We calculated the longitudinal speed of sound and volume per atom of 10 crystals of space group P4/nmm with PBE. The calculations used VASP 6.6.1. The table gives the results.

```
crystal,longitudinal speed of sound (km/s),volume per atom (Å³)
TaRuN,6.1,12.16
Mg2TeSe,4.6,23.90
ZrSiS,7.0,17.12
NaLiTe,3.5,25.33
LuHS,4.7,14.50
HfTiN2,7.0,10.78
BaZnSbF,3.2,24.70
LaHS,4.9,18.15
ZrCoP2,6.7,14.40
LaOF,5.3,16.34
```

- In most cases, a larger volume per atom goes with a lower longitudinal speed of sound.
- Compare ZrSiS with TaRuN. The volume per atom of ZrSiS is larger, at 17.12 Å³ against 12.16 Å³. But its longitudinal speed of sound is higher, at 7.0 km/s against 6.1 km/s.
- Compare LuHS and ZrCoP2. Their volumes per atom, 14.50 Å³ and 14.40 Å³, are almost equal. Their longitudinal speeds of sound, 4.7 km/s and 6.7 km/s, are clearly different.

PBE usually gives volumes slightly larger than measured. Densities are therefore slightly too low.